### Computed formation energy and density of crystals of space group R3m

Listed here are 11 crystals of space group R3m with their formation energy and density. These are calculated values, obtained with PET-OMat-S in UPET, not measurements.

```
crystal,formation energy (eV/atom),density (g/cm³)
CsGeBr3,-1.27,3.833
AlB3As2P2,-0.10,3.837
Al2In5As3P4,-0.29,4.453
Al2Ga2InAs5,-0.35,4.567
MgCd4Te2Se3,-0.65,5.037
Zn5Te4S,-0.50,5.223
Ge2SiN4,-0.29,5.667
Ga3CoN,0.19,6.837
Hg7Te5Se2,-0.16,7.417
V2NiPtSi2,-0.40,7.582
GdYPt2Bi2,-1.00,11.309
```

Knowing the density of a crystal here tells one little about its formation energy.